**Density, formation energy and volume per atom for a set of crystals that contain aluminium**

The table below lists the density, formation energy and volume per atom of 9 crystals that contain aluminium, calculated with PBE in Quantum ESPRESSO 7.5. The mean atomic mass in the table is not a result of the calculations but follows directly from the formula.

| crystal | density (g/cm³) | formation energy (eV/atom) | mean atomic mass (u) | volume per atom (Å³) |
|---|---|---|---|---|
| AlIn5Sb6 (Immm) | 6.683 | 0.080 | 111.0 | 27.573 |
| LiAl3 (Cu3Au type) | 2.243 | -0.112 | 22.0 | 16.270 |
| TiNbAl4Cu2 (P-4m2) | 5.144 | -0.205 | 47.0 | 15.163 |
| Al4Ga4AsP3N4 (R3m) | 3.909 | -0.337 | 38.2 | 16.215 |
| Al3GaFeNi3 (P4mm) | 6.564 | -0.493 | 47.8 | 12.098 |
| ScAlGa2N4 (R3m) | 5.626 | -0.728 | 33.4 | 9.866 |
| LiAlIr4O8 (F-43m) | 9.742 | -0.897 | 66.5 | 11.332 |
| AlCuSn2O6 (R3) | 6.207 | -1.598 | 42.4 | 11.342 |
| Al3Cu3N2F6 (P-4m2) | 4.519 | -1.622 | 29.5 | 10.856 |

- In terms of formation energy, AlIn5Sb6 comes out on top with 0.080 eV/atom, and Al3Cu3N2F6 at the bottom with -1.622 eV/atom.
- On the whole, formation energy increases along with volume per atom: where the volume per atom is larger, the formation energy is usually higher too.
- A counterexample is given by AlCuSn2O6 and ScAlGa2N4. Although AlCuSn2O6 has the larger volume per atom (11.342 Å³ against 9.866 Å³), a lower formation energy is obtained for it (-1.598 eV/atom against -0.728 eV/atom).
- Although the volume per atom is nearly equal for LiAlIr4O8 (11.332 Å³) and AlCuSn2O6 (11.342 Å³), their formation energy differs clearly: -0.897 eV/atom against -1.598 eV/atom.